Below you'll find the minimum direct gaps of 6 crystals of space group P3m1. Everything was calculated in Elk 10.4.9 at the LDA level. For the structures, we started from ones relaxed with rev-vdW-DF2. The mean atomic mass is fixed by the formula alone and isn't an output of the calculations.

| crystal | mean atomic mass (u) | minimum direct gap (eV) |
|---|---|---|
| HgPbSe2 | 141.43 | 0.5 |
| Ag2PbSbI | 134.32 | 0.5 |
| Ge2BiSbTe5 | 123.78 | 0.4 |
| CdPbSe2 | 119.39 | 1.0 |
| ZnPbSe2 | 107.63 | 0.7 |
| MgPbSe2 | 97.36 | 1.3 |

Of all the crystals listed, MgPbSe2 comes out with the largest minimum direct gap, 1.3 eV, while Ge2BiSbTe5 has the smallest, 0.4 eV. Crystals with a higher mean atomic mass mostly have a smaller minimum direct gap. One exception is HgPbSe2 against Ge2BiSbTe5: HgPbSe2 has the higher mean atomic mass (141.43 u versus 123.78 u), but its minimum direct gap is larger, 0.5 eV versus 0.4 eV. Look at ZnPbSe2 0.7 eV, CdPbSe2 1.0 eV, HgPbSe2 0.5 eV. One element moves down the group, and minimum direct gap doesn't move in a single direction.